### Current results on band gaps for crystals of space group I-42m

I have now computed band gaps for 9 crystals of space group I-42m with r2SCAN+rVV10, running VASP 6.6.1, and the results are collected in the following table. I did not relax the structures in this step. They come from an earlier relaxation with PBEsol. The mean atomic mass in the table is not a calculated result. It follows directly from the formula of each crystal. These results do not establish that all of the crystals can be made. Some of them exist so far only on paper.

```
crystal	band gap (eV)	mean atomic mass (u)
Zr3HfO8	4.693	48
SrTi2PbO6	2.231	49
AlIn3Sb4	0.577	107
TaW14Mo	0.000	178
SrHf2PbO6	3.960	75
Zr2HfTiO8	3.861	45
HfTi3O8	2.938	38
SrZr2PbO6	3.852	57
AlIn3As4	0.686	84
```

Zr3HfO8 comes out with the largest band gap in the table, 4.693 eV, while the smallest band gap, 0.000 eV, belongs to TaW14Mo. On the whole, a smaller band gap is mostly found in the crystals whose mean atomic mass is higher.

The trend fails for SrHf2PbO6 and HfTi3O8. SrHf2PbO6 leads in mean atomic mass, 75 u to 38 u, and yet its band gap of 3.960 eV is larger than the 2.938 eV of HfTi3O8. The 6 crystals that contain oxygen have a mean band gap of 3.589 eV, while the others average 0.421 eV.